Listed below are 6 single layers with their mean nearest-neighbour distance, density of states near the Fermi level and net spin moment per atom. All values were calculated with PBE in VASP.

| crystal | mean nearest-neighbour distance (Å) | DOS within 0.2 eV of the Fermi level (states/eV per atom) | net moment per atom (μB) |
|---|---|---|---|
| CrTe2 | 2.70 | 0.600 | 0.797 |
| PtMoTe4 | 2.70 | 0.657 | 0.111 |
| ZrHfMoSe6 | 2.63 | 0.396 | 0.213 |
| VSnSe3S | 2.48 | 0.460 | 0.133 |
| MnAlGaSe4 | 2.46 | 0.253 | 0.640 |
| VMo2S6 | 2.37 | 0.323 | 0.036 |

The mean nearest-neighbour distance and the density of states near the Fermi level broadly rise together: the crystals with a larger mean nearest-neighbour distance mostly have a higher density of states near the Fermi level. This does not hold for ZrHfMoSe6 and VSnSe3S. The mean nearest-neighbour distance of ZrHfMoSe6 is larger (2.63 Å against 2.48 Å), but its density of states near the Fermi level is lower, at 0.396 states/eV per atom against 0.460 states/eV per atom. Averaged over the 3 crystals that contain selenium, the density of states near the Fermi level comes to 0.370 states/eV per atom. The other crystals give a mean of 0.527 states/eV per atom.